**Density, formation energy and band gap for a set of crystals of space group I4mm that contain oxygen**

This table contains calculated values of density, formation energy and band gap for 12 crystals of space group I4mm that contain oxygen. All calculations were done in the unnamed plane-wave code using PBEsol.

| crystal | density (g/cm³) | formation energy (eV/atom) | band gap (eV) |
|---|---|---|---|
| SrYCoO4 | 6.13 | −2.50 | 0.000 |
| TiPbTeO2 | 7.99 | −1.58 | 0.000 |
| Na2InAgO2 | 4.94 | −0.81 | 0.000 |
| SrZnOsO4 | 7.55 | −1.41 | 0.000 |
| Sr3ZrIrO7 | 6.58 | −2.54 | 0.000 |
| SnPbSeO2 | 8.30 | −0.93 | 0.000 |
| TaVO5 | 4.37 | −2.42 | 0.151 |
| BaNb2Al2Pb3O12 | 8.05 | −2.41 | 1.058 |
| HfTiSn2O6 | 7.00 | −2.42 | 1.446 |
| HfTiGe2O6 | 5.97 | −2.28 | 1.493 |
| WSiO5 | 4.70 | −2.24 | 1.684 |
| WGeO5 | 4.95 | −1.77 | 1.906 |

Comparing the formation energy with the density for these crystals gives no clear relation. TaVO5 and BaNb2Al2Pb3O12 have nearly the same formation energy (−2.42 eV/atom and −2.41 eV/atom) but clearly different densities (4.37 g/cm³ and 8.05 g/cm³). The highest formation energy in the table is that of Na2InAgO2, −0.81 eV/atom, and the lowest is that of Sr3ZrIrO7, −2.54 eV/atom. These results do not indicate whether every listed crystal can be made. Some of the crystals exist only on paper.